## Data on maximum atomic spin moment and gap between filled and empty levels for point defects in crystals that contain aluminium

Using VASP 6.6.1 at the LAK level, we calculated the maximum atomic spin moment and gap between filled and empty levels of 9 point defects in crystals that contain aluminium. The table summarizes the results. These calculations start from structures relaxed with r2SCAN.

| crystal | crystal structure | defect | max. spin moment of an atom (μB) | gap between filled and empty levels (eV) |
|---|---|---|---|---|
| Al3GaO6 | R3 | Ga vacancy, cell of 39 atoms | 0.58 | 0.257 |
| AlIn2N3 | P3m1 | In vacancy (site 1 of 2), cell of 23 atoms | 0.58 | 0.144 |
| ScAlO3 | R32 | Ge-doped, cell of 40 atoms | 0.34 | 0.758 |
| GaAlN2 | Cm | C-doped, cell of 24 atoms | 0.33 | 0.423 |
| ScAlCu2O4 | P-3m1 | Sc vacancy, cell of 31 atoms | 0.27 | 0.000 |
| ScAl2BiO6 | R3 | Sc vacancy, cell of 39 atoms | 0.25 | 0.136 |
| LaAlO3 | I4/mcm | Al vacancy, cell of 39 atoms | 0.23 | 0.000 |
| AlN | zinc blende | Si-doped, cell of 32 atoms | 0.22 | 0.000 |
| Al4SbP3 | Amm2 | P vacancy (site 1 of 2), cell of 31 atoms | 0.07 | 0.000 |

A larger maximum atomic spin moment mostly goes with a larger gap between filled and empty levels. Compared with C-doped GaAlN2, the In vacancy in AlIn2N3 has a larger maximum atomic spin moment, 0.58 μB against 0.33 μB, and nevertheless a smaller gap between filled and empty levels, 0.144 eV against 0.423 eV.